Crystals of space group R32: lattice parameter c and elastic constant C11

This table gives calculated values of the lattice parameter c and elastic constant C11 for 10 crystals of space group R32. All calculations were carried out with PBE in the unnamed plane-wave code.

| crystal | c (Å) | C11 (GPa) |
|---|---|---|
| AlGaO3 | 13.363 | 395.5 |
| ScAlO3 | 13.702 | 357.9 |
| YAlO3 | 13.941 | 302.5 |
| GaInO3 | 14.106 | 295.6 |
| YGaO3 | 14.464 | 267.8 |
| NaLiTa2O6 | 13.751 | 261.6 |
| YInO3 | 15.184 | 242.6 |
| YTlO3 | 15.545 | 200.2 |
| Sc4S3O3 | 16.307 | 182.7 |
| Sc4Se3O3 | 16.959 | 161.2 |

The highest elastic constant C11 here is that of AlGaO3, 395.5 GPa, and the lowest is found for Sc4Se3O3, 161.2 GPa. There is a general tendency for the elastic constant C11 to fall as the lattice parameter c rises: a larger lattice parameter c mostly goes with a lower elastic constant C11.

Compare GaInO3 with NaLiTa2O6: GaInO3 has the larger lattice parameter c (14.106 Å against 13.751 Å) but the higher elastic constant C11 (295.6 GPa against 261.6 GPa). The elastic constant C11 decreases steadily along the series YAlO3 302.5 GPa, YGaO3 267.8 GPa, YInO3 242.6 GPa, YTlO3 200.2 GPa, in which a single element is replaced by the next one down its group. With a lattice parameter c of 13.702 Å, ScAlO3 is very close to NaLiTa2O6 (13.751 Å), but the elastic constant C11 differs markedly between the two (357.9 GPa against 261.6 GPa).